Crystals of space group P-6m2: maximum atomic spin moment and volume per atom

For 12 crystals of space group P-6m2, we calculate the maximum atomic spin moment and volume per atom with PBE, running the calculations in VASP, and collect the results in the table below.

| crystal | max. spin moment of an atom (μB) | volume per atom (Å³) |
|---|---|---|
| NdFeAgSi3 | 3.1 | 16.5 |
| NdFeAuSi3 | 3.1 | 16.5 |
| NdFeCuSi3 | 3.0 | 15.0 |
| Ti6NbCrC4 | 2.5 | 12.7 |
| MgMn6AlGa2As3 | 2.2 | 14.5 |
| Sc2GaFe12Ge11 | 1.8 | 13.7 |
| CoBC | 1.6 | 7.8 |
| Fe6AgP4 | 1.0 | 11.6 |
| TaCrN2 | 0.8 | 9.7 |
| CaCo6Sb3As | 0.3 | 15.4 |
| Ag4PtIr3 | 0.3 | 16.1 |
| ZrCr6GaSn5 | 0.0 | 16.7 |

NdFeAgSi3 and ZrCr6GaSn5 have nearly the same volume per atom, 16.5 Å³ and 16.7 Å³, but clearly different maximum atomic spin moments, 3.1 μB and 0.0 μB. In these crystals, the maximum atomic spin moment does not follow the volume per atom in any clear way. Split the table in two: 3 crystals contain silicon and average a maximum atomic spin moment of 3.1 μB, and the remaining ones average 1.2 μB.